### Crystals of space group P3m1: density and lattice parameter a

For 16 crystals of space group P3m1 I have computed the density and lattice parameter a with rVV10, using the unnamed plane-wave code. The results are collected in the table below.

```
crystal         density (g/cm³)  a (Å)
Y3GeSbS7                  3.814  4.003
MgZn2Ge3O6                4.388  3.312
Mo4Te3Se3S2               6.598  3.406
GeBi3SbSe7                6.668  4.182
TiMo3Te4S4                6.020  3.404
TiSnSe2S2                 4.607  3.685
Nb3WTe6Se2                7.245  3.630
WMo3Se6S2                 6.778  3.318
ZrSnSe2S2                 4.791  3.795
W2MoS6                    6.528  3.217
HfSnSe2S2                 5.787  3.777
Hf3Te2Se4                 7.396  3.859
Sc2GaInGe4Te10            5.690  4.232
HfCdGe2O5                 6.307  3.348
WMoSe3S                   7.367  3.318
GeSn4C3                   6.145  3.761
```

The largest lattice parameter a in the table belongs to Sc2GaInGe4Te10 and the smallest to W2MoS6. I have looked for a pattern linking lattice parameter a and density in these data and found none that is clear.

With a lattice parameter a of 3.312 Å, MgZn2Ge3O6 is very close to WMo3Se6S2 at 3.318 Å. The density, on the other hand, is 4.388 g/cm³ for MgZn2Ge3O6 and 6.778 g/cm³ for WMo3Se6S2. I have separated the 5 crystals that contain molybdenum from the rest. Their mean lattice parameter a is 3.333 Å, against 3.780 Å for the others.